# Table: formation energy and band gap of crystals of space group P6_3mc

The following 8 crystals of space group P6_3mc were calculated with r2SCAN in VASP. The table gives their formation energy and band gap.

```
crystal  formation energy (eV/atom)  band gap (eV)
TaSbC2                       0.5374          0.000
VSiC2                       -0.0470          0.000
LiBeSb                      -0.3357          1.120
CaAuSb                      -0.9292          0.000
Na6ZnS4                     -1.2599          2.769
K6ZnS4                      -1.2830          2.396
Li6ZnS4                     -1.3797          3.512
Mg2ZnO3                     -2.5055          2.634
```

Ranked by formation energy, the crystals largely fall in the reverse order in band gap, but the match is not exact. The tendency does not hold for LiBeSb and CaAuSb. Although LiBeSb has a higher formation energy (-0.3357 eV/atom against -0.9292 eV/atom), its band gap is larger (1.120 eV against 0.000 eV). A mean band gap of 2.828 eV is found for the 4 crystals that contain zinc. The other crystals average 0.280 eV.